# Computed band gaps across crystals of space group Amm2

Calculated values of band gaps are given for 8 crystals of space group Amm2. The calculations used PBEsol in Quantum ESPRESSO 7.5. The mean atomic mass is not a calculated result but follows from the formula.

<table>
<tr><th>crystal</th><th>mean atomic mass (u)</th><th>band gap (eV)</th></tr>
<tr><td>LaNbCoAu</td><td>121.9</td><td>0.0</td></tr>
<tr><td>AlGa3Sb4</td><td>90.4</td><td>0.2</td></tr>
<tr><td>TaVWN3</td><td>76.3</td><td>0.0</td></tr>
<tr><td>BaSrHf2O6</td><td>67.8</td><td>3.7</td></tr>
<tr><td>RbKTa2O6</td><td>58.2</td><td>2.1</td></tr>
<tr><td>MgHfTiO5</td><td>41.3</td><td>3.1</td></tr>
<tr><td>VSi</td><td>39.5</td><td>0.0</td></tr>
<tr><td>Si5SnC2</td><td>35.4</td><td>0.0</td></tr>
</table>

In this table the band gap and the mean atomic mass show no clear relation. The mean band gap is 3.0 eV over the 3 crystals that contain oxygen and 0.0 eV over the remainder.